A table of crystals that contain palladium and their minimum optical phonon frequency, transverse speed of sound and shear modulus

UPET was used to compute the minimum optical phonon frequency, transverse speed of sound and shear modulus of 14 crystals that contain palladium with PET-OMat-S. The table collects the results.

| crystal | structure | min. optical phonon at Γ (cm⁻¹) | transverse speed of sound (km/s) | shear modulus (GPa) |
|---|---|---|---|---|
| Al2PdGe2 | P-3m1 | 89.3 | 1.1 | 6.3 |
| La2ZnPd | P4/mmm | 52.3 | 1.3 | 11.3 |
| HfPdSi2 | Pmc2_1 | 71.1 | 2.1 | 39.6 |
| Mn2NiPdSb2 | R3m | 76.5 | 2.3 | 41.1 |
| AlPd7 | Fm-3m | 45.0 | 2.0 | 41.7 |
| Pd3Pt5 | I4/mmm | 85.7 | 1.6 | 44.1 |
| ScPdSb | half-Heusler | 160.5 | 2.7 | 49.3 |
| TiPdGe | half-Heusler | 202.6 | 2.8 | 55.4 |
| CoPdRuSi6 | Imm2 | 89.1 | 3.2 | 56.1 |
| V2FePd | P4/mmm | 102.7 | 2.7 | 63.5 |
| Ni3Pd | I4/mmm | 153.2 | 2.8 | 74.3 |
| CoNi6Pd | P4/mmm | 128.2 | 3.0 | 87.0 |
| Co6PdRu | Pmm2 | 101.2 | 3.1 | 94.9 |
| FeCoPd | Imm2 | 163.7 | 3.2 | 106.9 |

At the top for minimum optical phonon frequency stands TiPdGe, with 202.6 cm⁻¹. At the bottom stands AlPd7, with 45.0 cm⁻¹. In most cases, the crystal with the higher shear modulus also has the higher minimum optical phonon frequency. Not every crystal fits. Co6PdRu has a higher shear modulus than TiPdGe, 94.9 GPa against 55.4 GPa. Yet its minimum optical phonon frequency is lower, 101.2 cm⁻¹ against 202.6 cm⁻¹.